The table lists the band gap, ionisation energy and electron affinity of 10 films that contain gallium, calculated with PBEsol in SIESTA. All values refer to crystal structures that had been relaxed with PBE in an earlier step.

| crystal | crystal structure | film | band gap (eV) | ionisation energy (eV) | electron affinity (eV) |
|---|---|---|---|---|---|
| NbGaC2(10-10) | P6_3mc | 5.9 Å | 0.324 | 3.315 | 3.0 |
| AlGaAsN(11-20) | R3m | 5.3 Å | 0.506 | 4.803 | 4.3 |
| GaInN2(110) | I-42d | 5.1 Å | 0.630 | 5.133 | 4.5 |
| AlGa2Sb3(11-20) | P3m1 | 8.8 Å | 0.764 | 4.580 | 3.8 |
| Ga4As3P(11-20) | R3m | 10.1 Å | 0.882 | 4.954 | 4.1 |
| AlGa5P6(010) | Cm | 17.5 Å | 1.033 | 5.233 | 4.2 |
| Al3Ga2As5(11-20) | R3m | 8.1 Å | 1.096 | 5.141 | 4.0 |
| GaP(110) | zinc blende | 7.8 Å | 1.223 | 5.252 | 4.0 |
| GaAlP2(11-20) | P3m1 | 7.8 Å | 1.730 | 5.617 | 3.9 |
| Ga2S3(010) | Cc | 9.8 Å | 1.813 | 6.092 | 4.3 |

Ionisation energy and band gap are positively correlated in this set: crystals whose ionisation energy is higher mostly have a larger band gap. One exception concerns AlGaAsN(11-20) and AlGa2Sb3(11-20). The ionisation energy is higher for AlGaAsN(11-20) (4.803 eV) than for AlGa2Sb3(11-20) (4.580 eV), whereas the band gap is smaller for AlGaAsN(11-20) (0.506 eV) than for AlGa2Sb3(11-20) (0.764 eV). The band gap ranges from 0.324 eV for NbGaC2(10-10) to 1.813 eV for Ga2S3(010).